**Calculated change in volume per atom and distance to the site's neighbours of point defects in crystals that contain platinum**

For each of the 7 point defects in crystals that contain platinum below, the change in volume per atom and distance to the site's neighbours were calculated with PBE, using GPAW 26.7.0.

| crystal | crystal structure | defect | change in volume (%) | mean distance to neighbours (Å) |
|---|---|---|---|---|
| YPtSb | half-Heusler | 25% V | -3.6 | 2.675 |
| AlCo3Pt2 | P2/m | 25% Zn | -1.7 | 2.610 |
| ScPt3 | Cu3Au type | 16.7% Li | -1.1 | 2.821 |
| AgPt3 | Cu3Au type | Au-doped, cell of 32 atoms | 0.2 | 2.836 |
| Li2Ga4PtRh | R-3m | 25% Pd, +2% biaxial strain in the (0001) plane | 0.2 | 2.709 |
| Ga2Pt | I4/mmm | Ge-doped, −0.8% biaxial strain in the (001) plane, cell of 24 atoms | 0.4 | 2.592 |
| Co3Ni4Pt | P4/mmm | 25% Cu | 1.3 | 2.617 |

In this table there is no clear relation between the distance to the site's neighbours and the change in volume per atom. AlCo3Pt2 with 25% Zn and Co3Ni4Pt with 25% Cu are well matched in distance to the site's neighbours (2.610 Å, 2.617 Å) yet far apart in change in volume per atom (-1.7 %, 1.3 %).